The table lists the density of states near the Fermi level and maximum atomic spin moment of 11 point defects in crystals that contain molybdenum, all calculated with r2SCAN in the unnamed plane-wave code. Structure relaxation was done first, with PBE, and the values here build on those structures.

| crystal | crystal structure | defect | DOS within 0.4 eV of the Fermi level (states/eV per atom) | max. spin moment of an atom (μB) |
|---|---|---|---|---|
| CrMo7N8 | Cm | F-doped, cell of 32 atoms | 0.361 | 1.93 |
| CrMoCN | P3m1 | Bi-doped, cell of 36 atoms | 0.499 | 1.99 |
| VMoN2 | P6_3/mmc | V vacancy, cell of 31 atoms | 0.336 | 0.64 |
| CrMo3N4 | P-6m2 | Mn-doped, cell of 32 atoms | 0.481 | 3.27 |
| IrMo3O8 | R-3 | Mo vacancy, cell of 23 atoms | 0.290 | 0.92 |
| Al10WMo | P312 | Fe-doped, cell of 48 atoms | 0.216 | 2.85 |
| FeMoAs2 | Pmn2_1 | 12.5% W | 0.520 | 2.44 |
| Al2Fe3Mo3C2 | P-4m2 | Al-on-Mo antisite (site 1 of 2), cell of 30 atoms | 0.653 | 2.30 |
| Cs2MoCl6 | Fm-3m | Mo vacancy, cell of 35 atoms | 0.646 | 0.71 |
| Cr3MoO8 | Pm | 12.5% N | 0.234 | 2.14 |
| TaCrMoC3 | P3m1 | 25% V, +1% biaxial strain in the (0001) plane | 0.400 | 2.04 |

There is no clear pattern between maximum atomic spin moment and density of states near the Fermi level across these crystals. The 3 crystals that contain carbon have a mean density of states near the Fermi level of 0.517 states/eV per atom. For the others it is 0.386 states/eV per atom.